Crystals of space group Immm: band gap, volume per atom and formation energy

Below are 9 crystals of space group Immm with their band gap, volume per atom and formation energy. The values come from TM calculations run in VASP 6.6.1. The mean atomic mass comes from the formula alone, not from the calculations.

```
crystal	band gap (eV)	volume per atom (Å³)	formation energy (eV/atom)	mean atomic mass (u)
ScAl2N3	1.382	9.411	-1.455	23
SiGe2SnO8	2.112	9.803	-2.004	35
ScGa2N3	1.692	10.228	-0.753	38
Hf2SiSnO8	2.207	11.218	-2.876	53
IrW3O8	0.000	11.285	-1.565	73
SiSnPb2O8	0.000	12.089	-1.521	57
ScIn2N3	0.861	12.297	-0.577	53
NiCuAu2Sn2	0.000	17.203	-0.147	126
NiCuAg2Sn2	0.000	17.341	-0.022	96
```

The band gap shows no consistent direction along ScAl2N3 1.382 eV, ScGa2N3 1.692 eV, ScIn2N3 0.861 eV, where one element moves down its group. The mean atomic mass mostly runs against the band gap. A larger band gap usually comes with a lower mean atomic mass. Compare Hf2SiSnO8 with ScAl2N3. With 2.207 eV against 1.382 eV, Hf2SiSnO8 has the larger band gap. Its mean atomic mass, however, is higher, at 53 u against 23 u.